### Films that contain sulfur: calculated electron affinity, ionisation energy and band gap

In this example we consider 8 films that contain sulfur. For each of them the electron affinity, ionisation energy and band gap were calculated at the LDA level using CP2K, and the results are collected in the following table. These calculations start from crystal structures that had been relaxed with HSE06.

| crystal | crystal structure | film | electron affinity (eV) | ionisation energy (eV) | band gap (eV) |
|---|---|---|---|---|---|
| AlAgHg2S4(100) | I-42m | 8.6 Å | 4.906 | 6.22 | 1.31 |
| Cd3Hg2SeS4(100) | I-4m2 | 4.2 Å | 4.197 | 5.68 | 1.49 |
| Zn2Cd3Te3S2(11-20) | R3m | 8.5 Å | 4.130 | 5.59 | 1.46 |
| Bi2SO2(100) | Pnnm | 7.6 Å | 3.772 | 5.26 | 1.49 |
| Zn3HgS4(11-20) | P3m1 | 3.9 Å | 3.738 | 6.13 | 2.39 |
| Ag2SnSeS2(100) | Cmc2_1 | 18.3 Å | 4.941 | 5.45 | 0.51 |
| Mg2CdSeS2(100) | Cmc2_1 | 18.5 Å | 3.971 | 6.17 | 2.20 |
| YS2(010) | C2/m | 4.3 Å | 3.706 | 5.54 | 1.83 |

The ionisation energy does not follow the band gap in any clear way here. Among these crystals, the ionisation energy is highest for AlAgHg2S4(100) and lowest for Bi2SO2(100), with values of 6.22 eV and 5.26 eV respectively.